For 11 films with (101) faces, I calculated the surface energy and mean nearest-neighbour distance with PET-OMat-S in UPET 0.3.1, and the results are in the table below.

| crystal | crystal structure | film | surface energy (J/m²) | mean nearest-neighbour distance (Å) |
|---|---|---|---|---|
| CaCo2Ge2(101) | I4/mmm | 3.7 Å | 1.261 | 2.42 |
| WSi2(101) | I4/mmm | 6.0 Å | 2.134 | 2.56 |
| Zr2Ir(101) | I4/mcm | 10.6 Å | 1.709 | 2.71 |
| CaCo2As2(101) | I4/mmm | 11.0 Å | 0.884 | 2.42 |
| SrCa(101) | P4/mmm | 13.4 Å | 0.303 | 3.98 |
| NiS(101) | P4_2/mmc | 5.7 Å | 0.382 | 2.16 |
| YB2C2(101) | P4/mbm | 10.2 Å | 1.823 | 1.71 |
| LaNi2As2(101) | I4/mmm | 11.4 Å | 0.842 | 2.48 |
| Co2NiSi6(101) | I4/mmm | 11.1 Å | 1.568 | 2.30 |
| Zr2Ni(101) | I4/mcm | 8.2 Å | 1.631 | 2.61 |
| Hf2Ga(101) | I4/mcm | 8.3 Å | 1.787 | 2.77 |

The surface energy and the mean nearest-neighbour distance don't seem to be related in any clear way here. Of all the crystals here, SrCa(101) has the largest mean nearest-neighbour distance (3.98 Å) and YB2C2(101) the smallest (1.71 Å).